We calculate the defect formation energy, maximum shift of a host atom and density of states near the Fermi level of 7 platinum vacancies with PBE, using the unnamed plane-wave code, and collect the results in the table below.

```
crystal,crystal structure,defect,defect formation energy (eV),max. shift of a host atom (Å),DOS within 0.4 eV of the Fermi level (states/eV per atom)
Pt,fcc,"Pt vacancy, cell of 26 atoms",0.698,0.063,1.50
MnPt3,Cu3Au type,"Pt vacancy, cell of 31 atoms",1.315,0.064,0.85
ZrPt3Si4,Pm,"Pt vacancy (site 1 of 3), cell of 31 atoms",1.346,1.520,0.40
PtRh,P4/mmm,"Pt vacancy, cell of 31 atoms",1.387,0.074,1.62
Cu3AgPt,R3m,"Pt vacancy, cell of 34 atoms",1.549,0.070,0.37
Pd2Pt2Si3Ge,Pm,"Pt vacancy (next to 2 Ge, 4 Pd and 4 Si), cell of 31 atoms",2.066,0.207,0.28
CoPt3Si4,Pm,"Pt vacancy (site 2 of 3), cell of 31 atoms",2.122,0.303,0.25
```

In most cases a higher density of states near the Fermi level comes with a lower defect formation energy. The Pt vacancy in PtRh departs from this tendency. Its density of states near the Fermi level is higher than that of the Pt vacancy in MnPt3 (1.62 states/eV per atom against 0.85 states/eV per atom), but its defect formation energy is higher (1.387 eV against 1.315 eV).

We treat all defects as neutral and compute their energies for atoms exchanged with the pure elements.